# Mean nearest-neighbour distance and formation energy of crystals that contain tin

Here are 9 crystals that contain tin. For each one the table gives the mean nearest-neighbour distance and formation energy. These are calculated values, from vdW-DF-cx runs in VASP.

| crystal | structure | mean nearest-neighbour distance (Å) | formation energy (eV/atom) |
|---|---|---|---|
| Cu2AgSn | P-6m2 | 2.5283 | 0.180 |
| SnSb | zinc blende | 2.9439 | 0.263 |
| SiSn | CsCl type | 3.0025 | 0.359 |
| Cu4AuSn | F-43m | 2.6025 | -0.014 |
| Ag2AuSn | P-6m2 | 2.8895 | 0.051 |
| In2AuSn | P-6m2 | 2.9386 | -0.045 |
| AgPd2Sn | P-6m2 | 2.6858 | -0.146 |
| InCu4Sn | F-43m | 2.6593 | -0.006 |
| SiSn | R-3m | 2.5509 | 0.230 |

Knowing the mean nearest-neighbour distance of a crystal here does not help to guess its formation energy. The largest mean nearest-neighbour distance belongs to SiSn (CsCl type), with 3.0025 Å. The smallest mean nearest-neighbour distance belongs to Cu2AgSn, with 2.5283 Å. Compare SnSb and In2AuSn. The mean nearest-neighbour distance is nearly equal, 2.9439 Å against 2.9386 Å, but the formation energy is not: 0.263 eV/atom for SnSb, -0.045 eV/atom for In2AuSn.